### Calculated density, band gap and mean nearest-neighbour distance of crystals of space group Fm-3m that contain tin

Using SIESTA with WC, we calculated the density, band gap and mean nearest-neighbour distance of 12 crystals of space group Fm-3m that contain tin. Here are the numbers. We list the mean atomic mass for reference. It is taken from the formula rather than computed.

\begin{tabular}{lrrrr}
\hline
crystal & density (g/cm³) & band gap (eV) & mean nearest-neighbour distance (Å) & mean atomic mass (u) \\
\hline
Sr2ZrSnO6 & 5.76 & 3.942 & 2.2237 & 48.1 \\
Ba2ZrSnO6 & 6.65 & 3.700 & 2.2560 & 58.1 \\
Sr2TiSnO6 & 5.71 & 3.094 & 2.1285 & 43.8 \\
Ba2TiSnO6 & 6.63 & 2.659 & 2.1655 & 53.7 \\
K2SnCl6 & 2.83 & 1.919 & 2.6932 & 45.5 \\
BaCaSn2O6 & 6.13 & 0.664 & 2.2231 & 51.1 \\
Cu3Sn & 9.15 & 0.000 & 2.6320 & 77.3 \\
Si3Sn & 4.68 & 0.000 & 2.8589 & 50.7 \\
Ba2SnPbO6 & 7.58 & 0.000 & 2.2673 & 69.7 \\
Ag3Sn & 9.86 & 0.000 & 2.8924 & 110.6 \\
Cs2SnI6 & 5.17 & 0.000 & 3.1399 & 127.3 \\
Ge3Sn & 6.68 & 0.000 & 3.0057 & 84.1 \\
\hline
\end{tabular}

The largest mean nearest-neighbour distance in the table belongs to Cs2SnI6 (3.1399 Å), and the smallest to Sr2TiSnO6 (2.1285 Å). There is a tendency for a larger band gap to come with a smaller mean nearest-neighbour distance, with some exceptions. One exception is Sr2ZrSnO6 compared with Sr2TiSnO6: Sr2ZrSnO6 has the larger band gap of the two (3.942 eV against 3.094 eV), yet its mean nearest-neighbour distance is larger (2.2237 Å against 2.1285 Å).